Using GPAW 26.7.0 with PBEsol, I calculated the Young's modulus, density of states near the Fermi level and elastic constant C33 of 13 crystals that contain nickel, and these are the values.

| crystal | Young's modulus (GPa) | DOS within 0.2 eV of the Fermi level (states/eV per atom) | C33 (GPa) |
|---|---|---|---|
| NiIrRu2 (P-6m2) | 387 | 1.1 | 560.16 |
| AlNiRu (P3m1) | 247 | 0.9 | 439.87 |
| NiRu2Si2Ge (P4/mmm) | 224 | 0.4 | 401.10 |
| AlNiCu (P3m1) | 154 | 0.5 | 302.77 |
| Al2NiCu (P-6m2) | 176 | 0.4 | 287.69 |
| Al2NiRh (P4/mmm) | 218 | 0.4 | 244.28 |
| NiAs (NiAs type) | 140 | 0.6 | 241.83 |
| NiRuSi4 (P4/mmm) | 123 | 0.4 | 224.47 |
| NiSe (NiAs type) | 84 | 0.6 | 203.74 |
| Al2NiCu (P4/mmm) | 179 | 0.2 | 188.43 |
| SrNiO2 (P4/mmm) | 184 | 0.7 | 179.61 |
| NiBi (NiAs type) | 118 | 0.6 | 160.74 |
| Ni3Pb2O2 (R-3m) | 76 | 0.4 | 71.58 |

The highest Young's modulus I found is that of NiIrRu2 (387 GPa). The lowest Young's modulus is that of Ni3Pb2O2 (76 GPa). The elastic constant C33 and the Young's modulus tend to go together: a higher elastic constant C33 mostly comes with a higher Young's modulus. One exception is NiAs: its elastic constant C33 is higher than that of SrNiO2 (241.83 GPa against 179.61 GPa), yet its Young's modulus is lower (140 GPa against 184 GPa). Taking the 4 crystals that contain ruthenium separately, I get a mean Young's modulus of 245 GPa. The other crystals average 148 GPa.